## Ionisation energy and mean nearest-neighbour distance for a set of films with (11-20) faces

Here we look at 15 films with (11-20) faces. Their ionisation energy and mean nearest-neighbour distance were calculated in CP2K 2026.2 with LDA, and the table below shows the results.

\begin{tabular}{lrrrr}
\hline
crystal & crystal structure & film & ionisation energy (eV) & mean nearest-neighbour distance (Å) \\
\hline
Al2CS(11-20) & R3m & 6.8 Å & 4.1 & 1.926 \\
Al2PN(11-20) & P3m1 & 5.2 Å & 5.5 & 1.947 \\
AlGaPN(11-20) & R3m & 7.1 Å & 5.5 & 1.964 \\
GaInSbN(11-20) & R3m & 3.9 Å & 5.3 & 2.083 \\
KScO2(11-20) & R-3m & 4.8 Å & 3.9 & 2.175 \\
Zn7Al7P5S7N2(11-20) & – & 13 Å, N at the surface & 5.5 & 2.177 \\
AlBBiAs(11-20) & R3m & 7.9 Å & 4.9 & 2.195 \\
ZnHgSe2(11-20) & R3m & 4.1 Å & 5.6 & 2.412 \\
Ca2IN(11-20) & R-3m & 3.8 Å & 3.5 & 2.447 \\
AlInAs2(11-20) & P3m1 & 8.3 Å & 5.4 & 2.466 \\
Cd2SeS(11-20) & P3m1 & 4.2 Å & 6.1 & 2.470 \\
Hg2TeS(11-20) & R3m & 6.6 Å & 5.3 & 2.554 \\
AgBr(11-20) & wurtzite & 8.7 Å & 6.5 & 2.579 \\
CdPbSeS(11-20) & R3m & 8.0 Å & 5.1 & 2.590 \\
GePbTe2(11-20) & – & 8 Å, Pb at the surface & 4.5 & 2.884 \\
\hline
\end{tabular}

Knowing the mean nearest-neighbour distance of a crystal here tells you little about its ionisation energy, since the two show no clear connection. The ionisation energy ranges from 3.5 eV for Ca2IN(11-20) up to 6.5 eV for AgBr(11-20).